Below are 18 crystals of space group R3m that contain sulfur with their density, mean nearest-neighbour distance and band gap. The values come from calculations with PBE, run in VASP. The band gaps here are from PBE. They are usually smaller than measured gaps. Measured volumes are usually slightly smaller than those from PBE. Measured densities are correspondingly slightly higher.

| crystal | density (g/cm³) | mean nearest-neighbour distance (Å) | band gap (eV) |
|---|---|---|---|
| EuTlSeS | 6.68 | 2.9731 | 0.000 |
| Hg3Pb5Se4S4 | 6.29 | 2.7732 | 0.000 |
| CdHgTeS | 6.24 | 2.6569 | 0.000 |
| YTlSeS | 5.99 | 2.9188 | 1.393 |
| AlAuTeS | 5.86 | 2.4053 | 0.000 |
| Zn3Hg2Se2S3 | 5.86 | 2.4389 | 0.000 |
| Cd5Hg3SeS7 | 5.66 | 2.5852 | 0.000 |
| ZrAgS2 | 5.57 | 2.6426 | 0.000 |
| Mg2Hg3SeS4 | 5.45 | 2.5337 | 0.356 |
| Mo4SeS7 | 5.05 | 2.4231 | 0.000 |
| Zn3Cd5SeS7 | 4.54 | 2.4619 | 1.066 |
| Zn4SeS3 | 4.31 | 2.3693 | 1.442 |
| ZrSn3TeS7 | 4.30 | 2.6288 | 0.220 |
| Zn3CdS4 | 4.20 | 2.3769 | 1.460 |
| Mg3Zn4Se5S2 | 3.94 | 2.4683 | 1.454 |
| MgZn3SeS3 | 3.78 | 2.3869 | 1.581 |
| Mg5Zn3S8 | 3.39 | 2.5878 | 0.671 |
| Mg4Te2SeS | 3.27 | 2.6183 | 1.555 |

For density, Zn4SeS3 and ZrSn3TeS7 are close, at 4.31 g/cm³ and 4.30 g/cm³. For band gap they are far apart, at 1.442 eV and 0.220 eV. A higher density goes with a smaller band gap in most cases here. Not every pair fits. For YTlSeS the density is 5.99 g/cm³, for Mo4SeS7 it is 5.05 g/cm³, so YTlSeS has the higher density. Its band gap, 1.393 eV, is still larger than that of Mo4SeS7, 0.000 eV. Zn4SeS3 and Mg5Zn3S8 break the tendency too. Zn4SeS3 has the higher density, 4.31 g/cm³ against 3.39 g/cm³. Yet its band gap is larger: 1.442 eV against 0.671 eV. Crystals that contain zinc, 7 of them, have a mean band gap of 1.096 eV. The remaining ones have a mean of 0.320 eV.